The table lists 13 sheets that contain aluminium with their mean nearest-neighbour distance, ionisation energy and electron affinity. All values come from PBE calculations run in GPAW 26.7.0.

| crystal | mean nearest-neighbour distance (Å) | ionisation energy (eV) | electron affinity (eV) |
|---|---|---|---|
| Al2PBr | 2.49 | 4.9 | 4.461 |
| AlSb | 2.57 | 5.0 | 4.370 |
| AlBSb2 | 2.27 | 4.8 | 4.229 |
| AlCuI4 | 2.78 | 4.8 | 4.215 |
| AlAs | 2.37 | 5.2 | 3.966 |
| Al3Se2S | 2.40 | 5.9 | 3.925 |
| Al4Se3S | 2.42 | 5.9 | 3.899 |
| Al6Se5S | 2.44 | 5.9 | 3.871 |
| AlGaSeS | 2.39 | 6.0 | 3.840 |
| AlGa2Se2S | 2.41 | 6.0 | 3.771 |
| AlBP2 | 1.97 | 5.3 | 3.591 |
| AlF3 | 1.85 | 10.6 | 2.327 |
| AlBN2 | 1.54 | 5.3 | 1.953 |

In the table, AlCuI4 has the largest mean nearest-neighbour distance. That value is 2.78 Å. At the other end sits AlBN2, with 1.54 Å. The electron affinity and the mean nearest-neighbour distance tend to move together. A larger electron affinity usually comes with a larger mean nearest-neighbour distance. There can be exceptions. AlBSb2 and Al6Se5S break the pattern. The electron affinity of AlBSb2 is larger: 4.229 eV against 3.871 eV. But its mean nearest-neighbour distance is smaller: 2.27 Å against 2.44 Å. Take AlBSb2 and AlCuI4. The electron affinity barely differs, 4.229 eV versus 4.215 eV. The mean nearest-neighbour distance does differ, 2.27 Å versus 2.78 Å.